### Density of states near the Fermi level and maximum atomic spin moment for crystals that contain iron

We calculated the density of states near the Fermi level and maximum atomic spin moment for 11 crystals that contain iron with optB88-vdW in VASP, and the results are listed below. The crystal structures themselves come from an earlier relaxation with PBEsol, a separate method.

| crystal | DOS within 0.2 eV of the Fermi level (states/eV per atom) | max. spin moment of an atom (μB) |
|---|---|---|
| MnFe2Co5Pt2 (P4mm) | 1.0 | 2.673 |
| CrFeBi2 (P-3m1) | 1.3 | 2.872 |
| Fe4CoNiPt2 (Cm) | 0.9 | 2.708 |
| Fe6AuPt (P4/mmm) | 1.0 | 2.580 |
| Fe2Ni2PdPt3 (Pmmm) | 0.9 | 3.048 |
| FeNi3B4 (Pm) | 0.4 | 0.554 |
| FePt3B4 (Pm) | 0.3 | 0.761 |
| Fe2CoNi4Pt (Pmmm) | 0.7 | 2.798 |
| MnFe2Pd5Pt2 (P4mm) | 1.0 | 3.699 |
| Mn2Fe2Co (Cm) | 1.5 | 0.927 |
| MnFe3Co2 (P4/mmm) | 1.1 | 2.661 |

The highest density of states near the Fermi level belongs to Mn2Fe2Co (1.5 states/eV per atom), and the lowest to FePt3B4 (0.3 states/eV per atom). If you compare the density of states near the Fermi level with the maximum atomic spin moment, no clear pattern shows up in this table. If you take only the 4 crystals that contain manganese, their density of states near the Fermi level averages 1.1 states/eV per atom, compared with 0.8 states/eV per atom for the rest.

A word of caution: whether all of these crystals can be made is not something these calculations can show. Some of them are only on paper.